The mean nearest-neighbour distance, density, formation energy and band gap in the following table are calculated values. They were obtained with rev-vdW-DF2 in VASP 6.6.1 for 11 crystals of space group Cmcm.

| crystal | mean nearest-neighbour distance (Å) | density (g/cm³) | formation energy (eV/atom) | band gap (eV) |
|---|---|---|---|---|
| B2SbP3 | 1.9643 | 3.603 | 0.27 | 0.0 |
| SnTe | 2.9446 | 6.421 | −0.28 | 0.0 |
| CoSnH3 | 1.4747 | 5.732 | 0.20 | 0.0 |
| SrCdTeO | 2.5001 | 5.873 | −1.38 | 0.1 |
| CuO2 | 1.9629 | 5.654 | −0.22 | 0.0 |
| TiSe5 | 2.5221 | 5.060 | −0.59 | 0.0 |
| CoBr2Cl | 2.3156 | 4.417 | −0.67 | 0.6 |
| CoGeH3 | 1.4342 | 4.977 | 0.23 | 0.0 |
| ZrTe5 | 2.9100 | 6.030 | −0.48 | 0.0 |
| HgS | 2.6776 | 8.640 | 0.01 | 0.0 |
| TaPtTe5 | 2.7344 | 8.579 | −0.33 | 0.0 |

In most cases, the crystals whose density is higher are also those whose mean nearest-neighbour distance is larger. CoSnH3 and CoBr2Cl go against this tendency. The density is 5.732 g/cm³ for CoSnH3 and 4.417 g/cm³ for CoBr2Cl, so it is higher for CoSnH3, but the mean nearest-neighbour distance of CoSnH3 is smaller: 1.4747 Å compared with 2.3156 Å. TiSe5 and CoGeH3 have nearly the same density (5.060 g/cm³ and 4.977 g/cm³), but their mean nearest-neighbour distance differs clearly: 2.5221 Å against 1.4342 Å. Of all crystals in the table, SnTe has the largest mean nearest-neighbour distance (2.9446 Å), and CoGeH3 has the smallest mean nearest-neighbour distance (1.4342 Å).